**A table of crystals of two elements with their onset of strong absorption and band gap**

The values in the table were not taken from experiment but calculated with mBJ in VASP 6.6.1: they gave the onset of strong absorption and band gap of 9 crystals of two elements. The structures used here had first been relaxed with a different method, HSE06. Only the mean atomic mass was independent of the calculations, being fixed by the formula of each crystal.

| crystal | onset of absorption above 10 per μm (eV) | band gap (eV) | mean atomic mass (u) |
|---|---|---|---|
| FeSi (P2_13) | 0.99 | 0.4 | 42 |
| Ta2O5 (C2/m) | 5.13 | 4.6 | 63 |
| SiC (P3m1) | 5.57 | 2.7 | 20 |
| BAs (zinc blende) | 3.89 | 1.7 | 43 |
| MgSe (zinc blende) | 5.05 | 4.0 | 52 |
| BeO (P4_2/mnm) | 10.07 | 9.4 | 13 |
| SiC (zinc blende) | 5.65 | 2.3 | 20 |
| BeS (P4_2/mnm) | 6.41 | 4.5 | 21 |
| BP (zinc blende) | 4.37 | 2.1 | 21 |

Crystals with a higher onset of strong absorption mostly had a larger band gap as well, though the tendency was not strict. One exception was SiC (zinc blende). Its onset of strong absorption of 5.65 eV was higher than the 5.13 eV of Ta2O5, but its band gap of 2.3 eV was smaller than the 4.6 eV of Ta2O5. The highest onset of strong absorption in the table belonged to BeO, at 10.07 eV, while FeSi had the lowest onset of strong absorption, at 0.99 eV.